**Crystals of space group P2_1/m that contain cobalt: calculated lattice parameter b, volume per atom and density**

The following data cover 8 crystals of space group P2_1/m that contain cobalt. For each crystal they give the lattice parameter b, volume per atom and density, calculated with EAM in LAMMPS 22 Jul 2025.

```
crystal     b (Å)  volume per atom (Å³)  density (g/cm³)
Co2NiPd      2.61                12.204             9.63
Co5AgPd      2.63                12.725             9.49
Co2PdPt      2.65                13.007            13.38
CoNiPd2Pt2   2.69                13.504            14.77
CoCuAg       2.70                13.696             9.31
Ti4CoNiCu2   3.05                14.530             6.23
Al3CoNi2     4.00                11.423             6.23
FeCo         4.00                11.361             8.39
```

Averaged over the 4 crystals that contain palladium, the lattice parameter b is 2.65 Å. For the rest of the table the mean is 3.44 Å. Where the density is higher, the lattice parameter b is usually smaller. CoNiPd2Pt2 runs against this tendency when compared with Co2NiPd. Its density is higher, with 14.77 g/cm³ as opposed to 9.63 g/cm³. Its lattice parameter b, however, is larger, with 2.69 Å as opposed to 2.61 Å.